For 7 crystals of space group P3m1 that contain hydrogen, we calculated the minimum direct gaps with revPBE, using FLEUR, and the results are collected in the table below. Before these calculations, the structures had been relaxed with PBEsol. Unlike the other columns, the mean atomic mass comes from the formula rather than from the calculations.

```
crystal  minimum direct gap (eV)  mean atomic mass (u)
BaGaGeH                    0.332                 70.17
SrGaSiH                    1.262                 46.61
SrGaSnH                    0.698                 69.27
SrAlSiH                    1.344                 35.92
BaAlGeH                    1.223                 59.49
BaAlSiH                    1.215                 48.35
SrGaGeH                    0.614                 57.75
```

- The minimum direct gap ranges from 0.332 eV for BaGaGeH up to 1.344 eV for SrAlSiH.
- The mean atomic mass and the minimum direct gap largely run against each other, so a higher mean atomic mass mostly comes with a smaller minimum direct gap.
- An exception is SrGaSnH: its mean atomic mass is higher than that of SrGaGeH (69.27 u against 57.75 u), yet its minimum direct gap is larger (0.698 eV against 0.614 eV).
- The 3 crystals that contain silicon have a mean minimum direct gap of 1.274 eV, while the others average 0.717 eV.